Calculated surface energy and mean nearest-neighbour distance for films with (110) faces

The surface energy and mean nearest-neighbour distance of 16 films with (110) faces were calculated with CHGNet 0.3.0, using the chgnet package, and are collected in the table.

```
crystal       crystal structure    film  surface energy (J/m²)  mean nearest-neighbour distance (Å)
Co(110)                     fcc   6.1 Å                    1.8                               2.3880
Si2N2O(110)              Cmc2_1   9.4 Å                    1.6                               1.6692
ZrO2(110)              I4_1/amd   4.3 Å                    1.4                               1.9923
TiSi2(110)                 Fddd   8.2 Å                    1.3                               2.4740
Fe(110)                     bcc   8.0 Å                    1.2                               2.4485
Ti4CuAg(110)             P4/mmm   6.2 Å                    1.1                               2.6838
FeCo2Si(110)            Heusler   3.9 Å                    1.1                               2.3329
NaLaO2(110)            I4_1/amd  10.2 Å                    0.9                               2.3198
GdVO4(110)             I4_1/amd   7.7 Å                    0.6                               1.8374
AlAs(110)           zinc blende   6.0 Å                    0.5                               2.4403
CrAu4(110)                 I4/m   4.6 Å                    0.4                               2.7198
CaHg(110)             CsCl type   7.9 Å                    0.3                               3.2539
InP(110)            zinc blende  10.5 Å                    0.2                               2.5306
PbS(110)              rock salt  12.7 Å                    0.2                               2.8276
SnSe(110)             rock salt   8.4 Å                    0.1                               2.8393
MgZnSe2(110)             P4/mmm  10.9 Å                    0.1                               2.5818
```

Ti4CuAg(110) and CrAu4(110) have nearly the same mean nearest-neighbour distance (2.6838 Å and 2.7198 Å), but their surface energy differs clearly: 1.1 J/m² against 0.4 J/m². The data show a tendency for the surface energy to be lower in crystals whose mean nearest-neighbour distance is larger.

The tendency does not hold for TiSi2(110) relative to GdVO4(110): with 2.4740 Å against 1.8374 Å, TiSi2(110) has the larger mean nearest-neighbour distance, but its surface energy of 1.3 J/m² is higher than that of GdVO4(110), 0.6 J/m². Separating the 3 crystals that contain silicon from the others gives mean surface energy values of 1.3 J/m² and 0.7 J/m², respectively.